### The density and volume per atom of crystals that contain oxygen

I used the chgnet package with CHGNet 0.3.0 to calculate the density and volume per atom for 11 crystals that contain oxygen. The table gives the values I obtained. The mean atomic mass follows from the formula of each crystal and was not obtained from the calculations.

| crystal | structure | density (g/cm³) | mean atomic mass (u) | volume per atom (Å³) |
|---|---|---|---|---|
| Na2Zn2O3 | P2_1/c | 3.990 | 32 | 13.4 |
| SrCaO2 | R-3m | 4.178 | 40 | 15.9 |
| Hf2VWO8 | Cmmm | 8.182 | 60 | 12.2 |
| ZnP2O6 | Cc | 2.936 | 25 | 14.0 |
| MnO2 | P4_2nm | 4.920 | 29 | 9.8 |
| BaNbAl2O6 | I-42m | 5.667 | 38 | 11.1 |
| HfSnO4 | Pmn2_1 | 7.894 | 60 | 12.7 |
| Ba2TaBiO6 | P4/mmm | 7.693 | 76 | 16.4 |
| NaFeO2 | R-3m | 4.186 | 28 | 11.0 |
| MgZn2O3 | P6_3mc | 4.552 | 34 | 12.3 |
| LaGaO3 | Pnma | 6.968 | 51 | 12.2 |

When I compared the density with the mean atomic mass, a higher density was most of the time linked to a higher mean atomic mass. For MnO2 and SrCaO2, the relation is reversed. The density of MnO2 is higher (4.920 g/cm³ against 4.178 g/cm³), but its mean atomic mass is lower (29 u against 40 u).

At first it seemed odd to me that SrCaO2 is less dense than MnO2 while having heavier atoms. The explanation is that the volume per atom is 15.9 Å³ in SrCaO2 against 9.8 Å³ in MnO2, and density is mean atomic mass divided by volume per atom. I split the table into the 3 crystals that contain zinc and the rest. The first group has a mean density of 3.826 g/cm³, the second one of 6.211 g/cm³. The density ranges from 2.936 g/cm³ for ZnP2O6 to 8.182 g/cm³ for Hf2VWO8.

These results do not show that each crystal can be made. Some of them exist only on paper.